### Summary of calculated mean nearest-neighbour distance, density and formation energy in crystals of two elements

We calculated the mean nearest-neighbour distance, density and formation energy of 16 crystals of two elements with r2SCAN, using VASP, and collect the results here. Note that the mean atomic mass comes from the formula alone, not from the calculations.

```
crystal     structure  mean nearest-neighbour distance (Å)  density (g/cm³)  mean atomic mass (u)  formation energy (eV/atom)
NbCu5          P6_322                               2.5637              8.9                 68.44                       0.181
Hf5Cd           P-62m                               3.1050             12.7                167.48                       0.043
Ag2S     antifluorite                               2.6797              6.9                 82.60                      -0.069
Ag2Se          I4/mmm                               2.7675              7.5                 98.24                      -0.090
Pd8Mo          I4/mmm                               2.7019             11.7                105.26                      -0.101
HfZn3          I4/mmm                               2.7309              9.8                 93.66                      -0.170
TaMo        CsCl type                               2.7875             13.8                138.45                      -0.192
In2Au    antifluorite                               2.8460             10.0                142.20                      -0.312
Sc3Ru2         P6_3/m                               2.6375              5.7                 67.40                      -0.313
PtSb2           P-3m1                               2.6885             10.1                146.20                      -0.362
Al2Ni        I4_1/amd                               2.4774              4.5                 37.55                      -0.389
Zr2Pd          I4/mmm                               2.9019              8.0                 96.29                      -0.507
Al2Ru          P4/mmm                               2.5328              5.2                 51.68                      -0.559
Na2O           rutile                               2.2790              2.1                 20.66                      -1.337
GeO2             Pbca                               1.8738              6.0                 34.88                      -1.801
BaCl2            Pnma                               3.1259              3.9                 69.41                      -2.932
```

The mean nearest-neighbour distance is largest for BaCl2, with 3.1259 Å, and smallest for GeO2, with 1.8738 Å. Crystals with a higher mean atomic mass mostly have a larger mean nearest-neighbour distance as well, though the trend is not strict. One exception is PtSb2, with a mean atomic mass of 146.20 u and a mean nearest-neighbour distance of 2.6885 Å, compared with BaCl2, with a mean atomic mass of 69.41 u and a mean nearest-neighbour distance of 3.1259 Å. Its mean atomic mass is higher, but its mean nearest-neighbour distance is smaller. A similar mean atomic mass does not mean a similar mean nearest-neighbour distance. For NbCu5 and BaCl2 the mean atomic mass is 68.44 u and 69.41 u, but the mean nearest-neighbour distance is 2.5637 Å and 3.1259 Å.